### Data on crystals that contain tantalum: volume per atom and formation energy

The volume per atom and formation energy of the 18 crystals that contain tantalum in the following table are calculated values, obtained with PBE as implemented in CP2K. The mean atomic mass is fixed by the formula of each crystal and is therefore not a calculated quantity.

| crystal | structure | volume per atom (Å³) | formation energy (eV/atom) | mean atomic mass (u) |
|---|---|---|---|---|
| TaW3 | R-3m | 16.925 | 0.4467 | 183.12 |
| Ta6GeSn | Pm-3 | 18.127 | -0.0249 | 159.63 |
| TaCuW2 | P4mm | 15.601 | 0.1616 | 153.04 |
| TiTa2NbRu4 | Cmmm | 15.700 | -0.4014 | 113.37 |
| TaC | P6_3/mmc | 13.015 | -0.5269 | 96.48 |
| TaNbSe5 | Pmn2_1 | 36.526 | -0.4749 | 95.53 |
| TiTaSiGe | Pm | 15.769 | -0.4427 | 82.38 |
| Ti2TaNi2PdGe3 | Amm2 | 14.846 | -0.5281 | 79.82 |
| Ta2Nb2WC5 | R-3m | 11.058 | -0.5031 | 79.16 |
| Zr2TaC3 | P-6m2 | 14.627 | -0.6245 | 66.57 |
| Ba2TaRuO6 | P4/mmm | 13.767 | -2.4609 | 65.27 |
| TaNbSi4 | F222 | 14.831 | -0.4692 | 64.37 |
| TaSbO4 | Cmmm | 13.981 | -2.0244 | 61.12 |
| RbLiTa2O6 | R3m | 12.986 | -2.6609 | 55.03 |
| LiTa2CuO6 | R3 | 10.989 | -2.4262 | 52.84 |
| Y3TaO7 | Cmme | 13.103 | -3.2004 | 50.88 |
| Li2TaNbO6 | Amm2 | 14.334 | -2.5364 | 38.37 |
| TaVAl2O8 | P2 | 9.848 | -2.7269 | 34.49 |

The volume per atom and the formation energy tend to rise together: where the volume per atom is larger, the formation energy is mostly higher too. Li2TaNbO6 and Ta2Nb2WC5 go against this: Li2TaNbO6 has the larger volume per atom of the two (14.334 Å³ against 11.058 Å³), yet its formation energy is lower (-2.5364 eV/atom against -0.5031 eV/atom). Similar volumes per atom, 13.015 Å³ for TaC and 12.986 Å³ for RbLiTa2O6, go here with distinctly different formation energies, -0.5269 eV/atom and -2.6609 eV/atom. At one end of the range stands TaNbSe5, whose volume per atom of 36.526 Å³ is the largest in the table, and at the other end TaVAl2O8, with 9.848 Å³.